### Calculated volume per atom and static permittivity for crystals that contain oxygen

For 6 crystals that contain oxygen, the volume per atom and static permittivity were computed at the PBE level with Quantum ESPRESSO. The table gives the results. The mean atomic mass is not a result of the calculations. It follows directly from the formula.

| crystal | volume per atom (Å³) | static relative permittivity | mean atomic mass (u) |
|---|---|---|---|
| SiGeO4 (Cmmm) | 8.88 | 13.6 | 27 |
| SiGe3O8 (P2) | 9.12 | 14.6 | 31 |
| NaMgBO3 (C2/c) | 10.31 | 8.7 | 18 |
| Mg2ZnO3 (P-6m2) | 11.52 | 10.7 | 27 |
| MgZnO2 (Cmmm) | 12.78 | 7.4 | 30 |
| K2CO3 (C2/c) | 16.35 | 8.3 | 23 |

As the static permittivity grows, the volume per atom tends to fall, though not in every case. Compare SiGe3O8 and SiGeO4: the static permittivity is 14.6 for SiGe3O8 and 13.6 for SiGeO4, while the volume per atom is 9.12 Å³ and 8.88 Å³. Against the tendency, the volume per atom of SiGe3O8 is larger.